**Density and minimum optical phonon frequency across crystals of space group Amm2**

This covers 10 crystals of space group Amm2. The density and minimum optical phonon frequency in the table were all obtained from PET-OMAD-S calculations in UPET.

| crystal | density (g/cm³) | min. optical phonon at Γ (cm⁻¹) |
|---|---|---|
| LaHfPt2 | 13.82 | 57.5 |
| TaVWN3 | 12.99 | 129.9 |
| In7Au4Sb | 10.05 | 24.8 |
| VWSi3Ge | 8.11 | 155.7 |
| CuSbS2 | 5.62 | −79.5 |
| Zr2HfTiSi8 | 5.61 | 140.2 |
| Ga2B2PN3 | 4.81 | −63.2 |
| Al4Sb3As | 4.14 | 50.6 |
| Ta3VS10 | 3.98 | −53.7 |
| Mg3B5C | 2.83 | 214.2 |

At the top end for density is LaHfPt2 with 13.82 g/cm³. At the bottom is Mg3B5C with 2.83 g/cm³. Comparing the minimum optical phonon frequency with the density across the table, there is no clear pattern. Negative entries in the phonon table are the usual way of listing imaginary frequencies, so any of them means this form of the structure is not stable.